### Worked example: density, lattice parameter c and volume per atom of crystals of space group P2/m that contain gold

For 7 crystals of space group P2/m that contain gold, the density, lattice parameter c and volume per atom are given in the following table. The values were obtained from calculations with PBE in GPAW. No calculation is needed for the mean atomic mass, since it follows from the formula of each crystal.

```
crystal      density (g/cm³)  c (Å)  mean atomic mass (u)  volume per atom (Å³)
Li3AuB4C4                4.9   7.96                  25.8                 8.670
CuAu3Sn2Sb2             10.2   7.67                 141.9                23.070
CuAu3Sn4                10.3   7.55                 141.2                22.741
Cu3AuSn4                 8.7   7.33                 107.8                20.480
LiAu                    10.4   7.29                 102.0                16.247
AgAu5                   16.7   7.20                 182.1                18.115
LaAlAu3Si               10.8   5.62                 130.8                20.062
```

The smallest lattice parameter c in this set, 5.62 Å, belongs to LaAlAu3Si, and the largest lattice parameter c, 7.96 Å, belongs to Li3AuB4C4. When the crystals are compared in pairs, the one with the higher density usually has the smaller lattice parameter c. Not all crystals follow the trend, as CuAu3Sn2Sb2 and Cu3AuSn4 show. The density is higher for CuAu3Sn2Sb2 (10.2 g/cm³ versus 8.7 g/cm³), but the lattice parameter c of CuAu3Sn2Sb2, 7.67 Å, is larger than that of Cu3AuSn4, 7.33 Å. PBE usually gives volumes slightly larger than measured, and therefore densities that are slightly too low. Calculations like these are not able to show that every one of these crystals can be made. A number of them exist only on paper.